The calculations used LDA as implemented in VASP. They were carried out for 6 crystals of space group P-3m1. The table gives the resulting degree of spin polarisation near the Fermi level and maximum atomic spin moment. Before these calculations, all structures were relaxed with PBEsol. The mean atomic mass is not a result of the calculations. It follows from the formula.

```
crystal   degree of spin polarisation (%)  mean atomic mass (u)  max. spin moment of an atom (μB)
CrPtTe2                               7.4                   126                             2.845
MnPdTe2                               6.9                   104                             3.287
SrMn2As2                              7.6                    69                             2.127
MnFeTe2                              10.1                    91                             3.223
Mn3Fe2Pt                             65.7                    79                             2.488
Na2CuO2                              86.7                    28                             0.501
```

The mean atomic mass and the maximum atomic spin moment tend to rise together. This holds for most, though not necessarily all, entries. An exception appears with CrPtTe2 and MnPdTe2. With 126 u, CrPtTe2 has the higher mean atomic mass, while MnPdTe2 has 104 u. The maximum atomic spin moment of CrPtTe2, 2.845 μB, is smaller than the 3.287 μB of MnPdTe2. The maximum atomic spin moment ranges from 0.501 μB for Na2CuO2 to 3.287 μB for MnPdTe2. The 3 crystals that contain tellurium have a mean maximum atomic spin moment of 3.118 μB. The others have a mean of 1.705 μB.